Crystals that contain phosphorus: minimum direct gaps

We calculated the minimum direct gaps for 11 crystals that contain phosphorus with GLLB-SC in GPAW, and the results are listed below. The crystal structures themselves come from an earlier relaxation with PBEsol, a separate method. You do not need a calculation for the mean atomic mass: it comes straight from the formula.

\begin{tabular}{lrr}
\hline
crystal & mean atomic mass (u) & minimum direct gap (eV) \\
\hline
BPC2 (P222\_1) & 16.45 & 1.16 \\
Na3P (P6\_3/mmc) & 24.99 & 2.26 \\
Al4AsP3 (P-43m) & 34.47 & 2.34 \\
Al3AsP2 (C222) & 36.30 & 2.54 \\
K3P (P6\_3/mmc) & 37.07 & 2.50 \\
RuP4 (P2\_1/c) & 44.99 & 1.27 \\
Al3GaAs2P2 (Pm) & 45.31 & 2.20 \\
GaP (R-3m) & 50.35 & 1.89 \\
Al2InAsP2 (P3m1) & 50.94 & 2.93 \\
Al2SbP (P-4m2) & 51.67 & 1.34 \\
Ga2AsP (Cmm2) & 61.34 & 1.95 \\
\hline
\end{tabular}

The largest minimum direct gap belongs to Al2InAsP2 (2.93 eV), and the smallest to BPC2 (1.16 eV). If you compare the minimum direct gap with the mean atomic mass, no clear pattern shows up in this table.